**Point defects in crystals that contain ruthenium: calculated density of states near the Fermi level and defect formation energy**

For 14 point defects in crystals that contain ruthenium, the density of states near the Fermi level and defect formation energy were calculated with Quantum ESPRESSO at the PBEsol level. The results are given in the table.

| crystal | crystal structure | defect | DOS within 0.4 eV of the Fermi level (states/eV per atom) | defect formation energy (eV) |
|---|---|---|---|---|
| Ba3CaRu2O9 | P-3m1 | Ru vacancy, cell of 29 atoms | 0.629 | 7.742 |
| RuReB4 | P-6m2 | Re vacancy, cell of 23 atoms | 0.311 | 6.147 |
| Sr2NbRuO6 | I4/m | Nb-on-Sr antisite, cell of 30 atoms | 0.230 | 3.849 |
| SrCaRu2O6 | Amm2 | O vacancy (site 4 of 4), cell of 29 atoms | 0.654 | 3.641 |
| BaSrRu2O6 | Amm2 | O vacancy (site 3 of 4), cell of 29 atoms | 0.599 | 3.567 |
| Ru | hcp | Ru vacancy, cell of 35 atoms | 0.848 | 3.066 |
| Al4CoRu | R-3m | Co-on-Al antisite (10-fold site), cell of 24 atoms | 0.581 | 1.396 |
| RuMo | WC type | Mo-on-Ru antisite, +1.2% biaxial strain in the (0001) plane, cell of 36 atoms | 1.008 | 0.871 |
| CoRuSi2Sb2 | R3m | Ru vacancy, cell of 23 atoms | 0.447 | 0.525 |
| AlRu | CsCl type | Ru vacancy, cell of 31 atoms | 0.724 | 0.485 |
| MnRu3 | P6_3/mmc | Ru-on-Mn antisite, cell of 24 atoms | 0.880 | 0.178 |
| RhRu | R-3m | Rh-on-Ru antisite, cell of 32 atoms | 1.080 | -0.026 |
| TiNbRu2 | Heusler | Ti-on-Nb antisite, cell of 32 atoms | 0.738 | -1.271 |
| TaRu3 | Cu3Au type | O interstitial, cell of 33 atoms | 0.954 | -1.465 |

- Of all entries, the Ru vacancy in Ba3CaRu2O9 has the highest defect formation energy and the O interstitial in TaRu3 the lowest, with 7.742 eV and -1.465 eV respectively.
- A tendency is observed for the defect formation energy to be lower where the density of states near the Fermi level is higher.
- A departure from this tendency is seen for the O vacancy in SrCaRu2O6 and the Ru vacancy in CoRuSi2Sb2. Although the density of states near the Fermi level of the O vacancy in SrCaRu2O6 (0.654 states/eV per atom) is higher than that of the Ru vacancy in CoRuSi2Sb2 (0.447 states/eV per atom), its defect formation energy is higher, at 3.641 eV against 0.525 eV.
- The mean defect formation energy is 4.700 eV for the 4 crystals that contain oxygen and 0.991 eV for those that do not.

Neutral defects are considered, with energies referred to exchange of atoms with the pure elements.